The table below lists the basal-plane Drude plasma energy and elastic constant C11 of 10 crystals that contain copper, calculated with PBEsol in Quantum ESPRESSO 7.5.

```
crystal	structure	basal-plane Drude plasma energy (eV)	C11 (GPa)
ZnNiCu2	P4/mmm	6.532	229.6
AlCu	NiAs type	6.146	183.9
NiCu	R-3m	5.868	354.6
Al2CoCu	P4/mmm	5.778	301.5
AlNiCu	P3m1	5.386	235.1
TiCu	P4/nmm	4.644	201.8
Ti2GaCu	P4/mmm	4.493	180.1
Ti2AlCu	P4/mmm	4.112	182.7
Hf2Cu	I4/mmm	3.890	219.8
NbCo2Cu	P4/mmm	2.683	279.8
```

The basal-plane Drude plasma energy ranges from 2.683 eV for NbCo2Cu to 6.532 eV for ZnNiCu2. The basal-plane Drude plasma energy and the elastic constant C11 vary largely independently of each other in these data. The 3 crystals that contain nickel have a mean basal-plane Drude plasma energy of 5.929 eV, against 4.535 eV for the others.